I used VASP 6.6.1 with AM05 to calculate the band gap and refractive index of the 8 crystals that contain niobium in this table. Structure relaxation was done earlier, with r2SCAN. Mean atomic mass is taken from the formula and is not an output of the runs.

```
crystal,structure,band gap (eV),mean atomic mass (u),long-wavelength refractive index
LiNbO2,P6_3/mmc,1.618,33,2.92
NbBiO4,P2/c,2.208,61,2.63
TaNbBi2O8,P2,2.341,68,2.57
Sc2TaNbO8,P2,3.637,41,2.31
RbKNb2O6,R3m,2.451,41,2.30
TaNbGa2O8,P2,3.188,45,2.30
KLiNb2O6,R3m,2.545,33,2.27
CsKNb2O6,R3m,2.792,45,2.24
```

LiNbO2 has the highest refractive index in the table, 2.92, and CsKNb2O6 has the lowest refractive index, 2.24. As a rule in this table, a larger band gap goes together with a lower refractive index.

Sc2TaNbO8 and KLiNb2O6 go against this. Sc2TaNbO8 has the larger band gap of the two, 3.637 eV compared with 2.545 eV, but its refractive index, 2.31, is higher than the 2.27 of KLiNb2O6. The 3 crystals that contain potassium have a mean refractive index of 2.27, the others one of 2.55.